Results for crystals of three elements: volume per atom, transverse speed of sound and Young's modulus

For 9 crystals of three elements, the volume per atom, transverse speed of sound and Young's modulus were calculated with PET-OMat-S+D3(BJ), using UPET, and are summarised in the table.

| crystal | structure | volume per atom (Å³) | transverse speed of sound (km/s) | Young's modulus (GPa) |
|---|---|---|---|---|
| In3AsP2 | Pmm2 | 26.54 | 2.4 | 73.9 |
| CrSbO4 | Cmcm | 12.50 | 2.7 | 99.9 |
| AlInBi2 | P-4m2 | 35.31 | 1.6 | 44.3 |
| HgCdSe2 | P3m1 | 29.15 | 1.4 | 36.4 |
| TiWO5 | C2 | 11.40 | 3.5 | 193.6 |
| TaFeSb | half-Heusler | 17.06 | 2.8 | 229.2 |
| AlGa4As5 | I-4 | 22.92 | 2.8 | 99.7 |
| Ga2InSb3 | C222 | 30.79 | 2.1 | 60.1 |
| GaIn3S6 | P1 | 24.76 | 2.1 | 44.4 |

A higher Young's modulus mostly goes with a higher transverse speed of sound. An exception is seen for CrSbO4 and AlGa4As5: CrSbO4 has the higher Young's modulus of the two (99.9 GPa against 99.7 GPa), yet its transverse speed of sound is lower (2.7 km/s against 2.8 km/s). Averaged over the 4 crystals that contain indium, the Young's modulus is 55.7 GPa. For the remaining crystals the average is 131.8 GPa.